**Point defects in crystals that contain copper and their calculated change in volume per atom and distance to the site's neighbours**

Listed below are the calculated change in volume per atom and distance to the site's neighbours of 10 point defects in crystals that contain copper. The calculations were done with MACE-MPA-0 in MACE 0.3.16.

| crystal | crystal structure | defect | change in volume (%) | mean distance to neighbours (Å) |
|---|---|---|---|---|
| Cu7AgO4 | P2/m | N-doped, cell of 24 atoms | -0.10 | 1.8297 |
| TiAlCu2 | Heusler | 25% V | -1.17 | 2.5968 |
| Ga2Cu | P4/mmm | 6.25% Si | -0.93 | 2.6560 |
| Ba2LaCu3O7 | Pmmm | S-doped, cell of 26 atoms | 4.54 | 2.1424 |
| ZnCuAgSiTe4 | I-4 | B-doped, cell of 32 atoms | -2.30 | 2.3339 |
| Cu2AgPt | Pmm2 | 12.5% Mn | 1.18 | 2.7318 |
| ScIn2Cu3O6 | P-3m1 | Co-doped, cell of 36 atoms | 0.16 | 1.8518 |
| CuAg11Sn4 | Fmm2 | As-doped, cell of 32 atoms | -0.79 | 2.9723 |
| CoCu | P-3m1 | 16.7% Ag | 5.40 | 2.6916 |
| CdCu2GeSe4 | I-42m | Co-doped, cell of 32 atoms | -0.19 | 2.4047 |

In this table, the distance to the site's neighbours and the change in volume per atom show no clear relation to each other. The distance to the site's neighbours hardly distinguishes Ga2Cu with 6.25% Si (2.6560 Å) from CoCu with 16.7% Ag (2.6916 Å), but the change in volume per atom does: -0.93 % against 5.40 %.